This table contains 11 films with (010) faces that contain phosphorus. Their minimum direct gap and surface energy were not taken from experiment but calculated with PBE in VASP.

```
crystal             crystal structure    film  minimum direct gap (eV)  surface energy (J/m²)
Al5GaAs4P2(010)                    Cm   6.0 Å                    0.377                   0.84
In3SbP2(010)                     Imm2  13.1 Å                    0.392                   0.57
GaIn2AsP2(010)                   Imm2   6.2 Å                    0.846                   0.61
Al2Ga2AsP3(010)                    Cm   5.9 Å                    1.103                   0.72
Ga3As2P(010)                     Imm2  12.0 Å                    1.129                   0.57
Ga4SbAs2P(010)                     Cm   8.2 Å                    1.160                   0.49
AlIn3P4(010)                       Cm   8.3 Å                    1.498                   0.62
Al4InAs2P3(010)                    Cm   8.0 Å                    1.510                   0.71
MgSiP2(010)                    Pna2_1   8.1 Å                    1.673                   0.65
Al2GaInP4(010)                     Cm   7.9 Å                    1.674                   0.73
Al2Ga2InAs2P3(010)                 Cm   4.0 Å                    1.975                   0.52
```

Within this set of crystals, the minimum direct gap cannot be inferred from the surface energy, since no clear connection between the two is present. Although the surface energy is almost equal for GaIn2AsP2(010) and AlIn3P4(010), at 0.61 J/m² and 0.62 J/m², the minimum direct gap differs markedly: 0.846 eV for GaIn2AsP2(010) against 1.498 eV for AlIn3P4(010).